## Calculated Young's modulus, lattice parameter a and transverse speed of sound of crystals of space group P2/m that contain copper

For 16 crystals of space group P2/m that contain copper, the Young's modulus, lattice parameter a and transverse speed of sound were calculated with PET-OMat-S, using UPET. The results are collected in the following table.

| crystal | Young's modulus (GPa) | a (Å) | transverse speed of sound (km/s) |
|---|---|---|---|
| In6CoCu2Ag3 | 56.6 | 5.4885 | 1.6 |
| Al5Cu2Ru3 | 228.5 | 6.5391 | 3.6 |
| Co2CuAg3 | 78.9 | 4.8602 | 1.7 |
| CoCu2Ag | 126.5 | 4.5872 | 2.3 |
| Fe2CoCu | 113.0 | 4.4179 | 2.2 |
| InCuAu2Sn4 | 27.5 | 5.5373 | 1.0 |
| Co5Cu | 215.0 | 4.3417 | 3.0 |
| Ti3Al2Cu | 125.3 | 4.9009 | 3.2 |
| Zr3HfCu2 | 115.6 | 6.0713 | 2.3 |
| Cu2AgIr | 143.7 | 4.6326 | 2.1 |
| Cu2AgRh | 129.6 | 4.6150 | 2.2 |
| Al2NiCu | 135.4 | 4.3078 | 3.0 |
| AlNiCu2 | 141.9 | 4.1902 | 2.7 |
| Co4NiCu2Ru | 202.0 | 4.3995 | 2.9 |
| AlCo3Cu | 180.8 | 4.5043 | 3.0 |
| Ni3Cu3Ir2 | 235.1 | 4.5505 | 2.7 |

The transverse speed of sound and the Young's modulus went largely together: a higher transverse speed of sound usually came with a higher Young's modulus. One exception was Ti3Al2Cu: its transverse speed of sound was higher than that of Ni3Cu3Ir2 (3.2 km/s against 2.7 km/s), yet its Young's modulus, 125.3 GPa, was lower than the 235.1 GPa of Ni3Cu3Ir2. Of all the crystals listed, Al5Cu2Ru3 had the highest transverse speed of sound and InCuAu2Sn4 the lowest.